**Crystals of space group P1 that contain sulfur: band gap, density and volume per atom**

For 10 crystals of space group P1 that contain sulfur, we calculated the band gap, density and volume per atom with r2SCAN, running VASP. Here is what came out. The mean atomic mass needs no calculation, since the formula fixes it.

| crystal | band gap (eV) | density (g/cm³) | volume per atom (Å³) | mean atomic mass (u) |
|---|---|---|---|---|
| Li4Mg2Sn2SeS7 | 2.926 | 2.8 | 22.7 | 38.57 |
| CuInS2 | 0.000 | 4.7 | 21.2 | 60.62 |
| Cd12TeSeS10 | 1.217 | 4.9 | 26.5 | 78.17 |
| Ga2Ag2SeS3 | 0.000 | 4.9 | 22.3 | 66.29 |
| ZrZnCu2Se3S | 1.091 | 5.2 | 22.2 | 69.08 |
| Hf2Sn2Te3Se4S | 0.789 | 5.2 | 35.5 | 110.43 |
| Ba4SnPb3S8 | 1.698 | 5.2 | 30.8 | 96.63 |
| Cd5Hg3Te6SeS | 0.343 | 6.4 | 33.2 | 127.53 |
| Zn2CdHg2PbS6 | 1.104 | 6.6 | 22.0 | 86.99 |
| WMoS3O | 0.000 | 6.8 | 16.0 | 65.33 |

On the whole, the volume per atom follows the mean atomic mass upward, although some crystals may not fit the trend. A case that breaks the pattern is Zn2CdHg2PbS6 next to Li4Mg2Sn2SeS7. Its mean atomic mass is higher, 86.99 u compared with 38.57 u, and still its volume per atom is smaller, 22.0 Å³ compared with 22.7 Å³.

For the 3 crystals that contain tellurium, the volume per atom comes to 31.7 Å³ on average, against 22.5 Å³ for the remaining ones. None of the other crystals reaches the volume per atom of Hf2Sn2Te3Se4S, which is 35.5 Å³, and none goes below that of WMoS3O, which is 16.0 Å³.